For 7 crystals that contain sulfur, we calculated the longitudinal speed of sound and Debye temperature with PBEsol as implemented in VASP 6.6.1.

| crystal | longitudinal speed of sound (km/s) | elastic Debye temperature (K) |
|---|---|---|
| CeS (rock salt) | 5.2 | 344 |
| NbS (NiAs type) | 7.1 | 539 |
| Zn2CdSe2S (I-4m2) | 4.3 | 251 |
| Be2SeS (I-42d) | 6.9 | 549 |
| Mg4TeSeS2 (P3m1) | 4.8 | 253 |
| Zn4TeSe2S (P-42m) | 4.4 | 273 |
| SrPbS2 (P4/mmm) | 4.2 | 261 |

The highest longitudinal speed of sound in the table belongs to NbS, at 7.1 km/s, and the lowest longitudinal speed of sound to SrPbS2, at 4.2 km/s. In most cases, the crystals with the higher longitudinal speed of sound also have the higher Debye temperature. A departure from this pattern appears for NbS and Be2SeS. The longitudinal speed of sound is higher for NbS (7.1 km/s) than for Be2SeS (6.9 km/s), yet the Debye temperature is lower for NbS (539 K) than for Be2SeS (549 K).